Calculated estimated Vickers hardness and lattice parameter c of crystals of space group I-42m

Calculated estimated Vickers hardness and lattice parameter c are given for 10 crystals of space group I-42m, using PBEsol as implemented in GPAW.

```
crystal    estimated Vickers hardness (GPa)  c (Å)
Si7Sn                                  8.16  11.12
In4SbP3                                4.39  12.02
Al4SbAs2P                              5.68  11.45
Al4As3P                                6.15  11.26
In4AsP3                                4.72  11.84
Al4SbAs3                               5.46  11.58
B4Sb2AsP                              16.35   9.91
Al4Sb2AsP                              5.21  11.74
In4SbAs2P                              3.97  12.21
Si7Ge                                  9.08  10.94
```

The ranking by lattice parameter c is the inverse of the ranking by estimated Vickers hardness for every entry. On average, estimated Vickers hardness is 4.36 GPa for the 3 crystals that contain indium and 8.01 GPa for the rest. Among all entries, B4Sb2AsP has the highest estimated Vickers hardness at 16.35 GPa, while In4SbAs2P has the lowest at 3.97 GPa.